Fermi velocity and density of states near the Fermi level of crystals with the fcc structure

The table lists the Fermi velocity and density of states near the Fermi level of 13 crystals with the fcc structure, calculated with r2SCAN in Quantum ESPRESSO 7.5. The crystal structures had been relaxed beforehand with a different method, PBEsol.

```
crystal  mean Fermi velocity (×10⁵ m/s)  DOS within 0.2 eV of the Fermi level (states/eV per atom)
Al                                15.46                                                      0.364
Ag                                15.01                                                      0.249
Au                                14.19                                                      0.269
Cu                                11.77                                                      0.277
K                                  8.77                                                      0.705
Ir                                 8.43                                                      0.838
Ru                                 7.19                                                      1.011
Ta                                 5.75                                                      1.150
Mo                                 5.60                                                      1.200
La                                 5.17                                                      1.509
W                                  4.98                                                      1.237
Hf                                 4.83                                                      1.339
Pt                                 4.47                                                      1.700
```

Of all crystals listed, Al has the highest Fermi velocity (15.46 ×10⁵ m/s), while Pt has the lowest Fermi velocity (4.47 ×10⁵ m/s). There is a tendency for the Fermi velocity to be lower where the density of states near the Fermi level is higher. Al and Au run against this tendency. Al has the higher density of states near the Fermi level of the two (0.364 states/eV per atom against 0.269 states/eV per atom), yet its Fermi velocity is higher (15.46 ×10⁵ m/s against 14.19 ×10⁵ m/s).